**Computed band gap and ionisation energy, films with (100) faces**

For 15 films with (100) faces, the band gap and ionisation energy below were calculated with r2SCAN in VASP 6.6.1. All crystal structures had first been relaxed with PBEsol.

```json
[
  {"crystal": "SiGe(100)", "crystal structure": "I-4m2", "film": "5.9 Å, H-capped", "band gap (eV)": 1.64, "ionisation energy (eV)": 4.85},
  {"crystal": "Al4GaSb5(100)", "crystal structure": "Imm2", "film": "8.7 Å", "band gap (eV)": 0.90, "ionisation energy (eV)": 5.02},
  {"crystal": "TiO2(100)", "crystal structure": "Pbcn", "film": "9.1 Å", "band gap (eV)": 2.83, "ionisation energy (eV)": 8.18},
  {"crystal": "Cd5SeS4(100)", "crystal structure": "Imm2", "film": "6.2 Å", "band gap (eV)": 2.13, "ionisation energy (eV)": 6.04},
  {"crystal": "SnO2(100)", "crystal structure": "P4_2/mnm", "film": "4.8 Å", "band gap (eV)": 2.24, "ionisation energy (eV)": 8.41},
  {"crystal": "Zr2SO3(100)", "crystal structure": "–", "film": "10 Å, S at the surface", "band gap (eV)": 1.69, "ionisation energy (eV)": 6.88},
  {"crystal": "In2BSb3(100)", "crystal structure": "Imm2", "film": "8.4 Å", "band gap (eV)": 0.36, "ionisation energy (eV)": 4.64},
  {"crystal": "HfO2(100)", "crystal structure": "–", "film": "7 Å, O at the surface", "band gap (eV)": 4.24, "ionisation energy (eV)": 6.07},
  {"crystal": "Si3GeC2(100)", "crystal structure": "Imm2", "film": "6.4 Å", "band gap (eV)": 0.51, "ionisation energy (eV)": 5.32},
  {"crystal": "Zn3CdHgSe5(100)", "crystal structure": "Imm2", "film": "6.2 Å", "band gap (eV)": 1.60, "ionisation energy (eV)": 5.53},
  {"crystal": "SiO2(100)", "crystal structure": "Pna2_1", "film": "5.1 Å", "band gap (eV)": 6.37, "ionisation energy (eV)": 8.81},
  {"crystal": "IrSbTe(100)", "crystal structure": "Pca2_1", "film": "9.6 Å", "band gap (eV)": 0.22, "ionisation energy (eV)": 4.86},
  {"crystal": "ZnSiO3(100)", "crystal structure": "C2/m", "film": "17.6 Å", "band gap (eV)": 1.99, "ionisation energy (eV)": 6.55},
  {"crystal": "CdCu2SiTe4(100)", "crystal structure": "I-42m", "film": "12.2 Å", "band gap (eV)": 0.69, "ionisation energy (eV)": 5.39},
  {"crystal": "TeSe5(100)", "crystal structure": "C2", "film": "10.5 Å", "band gap (eV)": 0.98, "ionisation energy (eV)": 5.93}
]
```

- Crystals with a higher ionisation energy mostly have a larger band gap.
- An exception: CdCu2SiTe4(100) has a higher ionisation energy than SiGe(100) (5.39 eV against 4.85 eV), and still its band gap of 0.69 eV is smaller than that of SiGe(100), 1.64 eV.
- The largest band gap belongs to SiO2(100), at 6.37 eV, and the smallest band gap to IrSbTe(100), at 0.22 eV.